This entry records densities of states near the Fermi level of 13 crystals of three elements. The values were calculated with WC, using Elk. These calculations used structures relaxed previously with PBEsol. The mean atomic mass was derived from the formula alone.

| crystal | DOS within 0.2 eV of the Fermi level (states/eV per atom) | mean atomic mass (u) |
|---|---|---|
| AlSb2P3 (P3m1) | 0.2 | 61 |
| CoCuSi4 (R-3m) | 0.3 | 39 |
| Ta6AgAu (Pm-3) | 1.4 | 174 |
| Nb4P3C (Pmmm) | 0.6 | 60 |
| BaNi2As2 (C2/m) | 0.7 | 81 |
| TiCo4Mo (F-43m) | 1.7 | 63 |
| Ni2AgSn (Heusler) | 0.6 | 86 |
| Hf3NbC4 (Pm-3m) | 0.2 | 85 |
| ZrNbN2 (P-6m2) | 0.4 | 53 |
| CaNiCl3 (cubic perovskite) | 0.3 | 41 |
| NiPd2Sn (Pmmn) | 0.5 | 98 |
| InBSb2 (P-4m2) | 0.1 | 92 |
| TaNbC (P3m1) | 0.3 | 95 |

In density of states near the Fermi level, the table spanned 0.1 states/eV per atom (InBSb2) to 1.7 states/eV per atom (TiCo4Mo). The mean atomic mass and the density of states near the Fermi level did not follow each other in any clear way here.